### Overview of volume per atom and density for crystals of space group R3m

Below are 8 crystals of space group R3m with their volume per atom and density, as calculated in UPET 0.3.1 with PET-MAD-S 1.6. Unlike the other columns, the mean atomic mass needs no calculation beyond the formula.

| crystal | mean atomic mass (u) | volume per atom (Å³) | density (g/cm³) |
|---|---|---|---|
| ZnPb3Te3Se | 143.59 | 39.496 | 6.0 |
| BaHfCCl | 90.82 | 20.637 | 7.3 |
| GaIn4As5 | 90.36 | 27.319 | 5.5 |
| GeSe | 75.80 | 23.569 | 5.3 |
| CoPdSeO | 65.08 | 13.809 | 7.8 |
| AlGa3P4 | 45.01 | 20.296 | 3.7 |
| SrLi4TeC | 36.43 | 18.053 | 3.4 |
| GaBP2 | 35.62 | 15.723 | 3.8 |

On the whole, the mean atomic mass and the density go up together: a higher mean atomic mass tends to come with a higher density. The trend breaks for ZnPb3Te3Se and CoPdSeO. ZnPb3Te3Se has a mean atomic mass of 143.59 u and CoPdSeO one of 65.08 u, yet the density is 6.0 g/cm³ for ZnPb3Te3Se and 7.8 g/cm³ for CoPdSeO, so lower for ZnPb3Te3Se. The volume per atom explains this one. It is 39.496 Å³ for ZnPb3Te3Se and 13.809 Å³ for CoPdSeO, and that difference outweighs the heavier atoms of ZnPb3Te3Se, so ZnPb3Te3Se ends up less dense. Of all crystals in the table, CoPdSeO has the highest density (7.8 g/cm³) and SrLi4TeC the lowest density (3.4 g/cm³). The mean atomic mass hardly differs between BaHfCCl (90.82 u) and GaIn4As5 (90.36 u). The density does, though: 7.3 g/cm³ for BaHfCCl, 5.5 g/cm³ for GaIn4As5. Crystals that contain gallium (3 of them) have a mean density of 4.3 g/cm³, compared with 6.0 g/cm³ for the others.